Calculations with PBE in GPAW supplied the band gaps shown below for 10 crystals of space group P-4m2 that contain phosphorus. Structural relaxation had been carried out earlier with PBEsol. The mean atomic mass is not a calculated result but follows directly from the formula.

```
crystal     band gap (eV)  mean atomic mass (u)
In2SbP              0.000                    96
Ga3InTl2P6          0.450                    77
Al2Ga2Sb3P          0.516                    74
AlInSbP             0.222                    74
AlIn5P6             0.979                    66
RbTiCuP2            0.800                    52
Ga2PN               0.000                    46
Ga3InB2P6           0.421                    44
B3SbP4              0.000                    35
ScAlP2              1.004                    33
```

Within this set, knowing the band gap of a crystal says little about its mean atomic mass. A mean band gap of 0.184 eV is found for the 4 crystals that contain antimony, and one of 0.609 eV for the remainder. Calculations with PBE usually underestimate band gaps relative to measured values.